Using UPET 0.3.1, I obtained the elastic constant C13, volume per atom, formation energy and maximum zone-centre phonon frequency without LO shift of 13 crystals that contain scandium at the PET-OMAD-S level. These calculated values are listed in the table.

| crystal | structure | C13 (GPa) | volume per atom (Å³) | formation energy (eV/atom) | max. phonon at Γ, no LO shift (cm⁻¹) |
|---|---|---|---|---|---|
| Sc2Se3 | R-3c | 51.28 | 23.563 | -1.6759 | 290.54 |
| Y6ScGaN8 | R-3m | 88.99 | 13.259 | -1.6483 | 588.20 |
| Sc3GaInN5 | R3m | 99.17 | 11.078 | -1.2278 | 655.34 |
| Sc2InN3 | P3m1 | 93.39 | 14.596 | -1.1563 | 632.30 |
| ScAl2InN4 | R3m | 86.04 | 10.078 | -1.0617 | 711.18 |
| ScAl2Ga3N6 | P3m1 | 99.77 | 11.525 | -1.0557 | 764.80 |
| ScB2 | P6/mmm | 60.22 | 9.828 | -0.8949 | 767.36 |
| Y3Sc2InSb6 | P3m1 | 51.09 | 27.148 | -0.8748 | 224.00 |
| ScCuAs2 | P4/nmm | 66.55 | 16.357 | -0.7593 | 231.91 |
| La2Sc2SiSn | I4mm | 38.90 | 26.240 | -0.6238 | 247.36 |
| ScAl2Sb3 | P-6m2 | 51.83 | 23.510 | -0.2779 | 263.12 |
| CaSc2Si2 | P4mm | 33.17 | 28.903 | -0.2649 | 382.27 |
| ScTi6Mo | P-6m2 | 93.97 | 16.973 | 0.0980 | 277.77 |

The elastic constant C13 ranges from 33.17 GPa for CaSc2Si2 to 99.77 GPa for ScAl2Ga3N6. As a rule, though not without exception, a crystal with a larger volume per atom has a lower elastic constant C13 here. The trend breaks down for ScTi6Mo relative to ScB2. Its volume per atom is larger, at 16.973 Å³ against 9.828 Å³, but its elastic constant C13 is higher, at 93.97 GPa against 60.22 GPa. Whether all of these crystals can be prepared is not addressed by calculations of this type, and several of them have so far been proposed only on paper.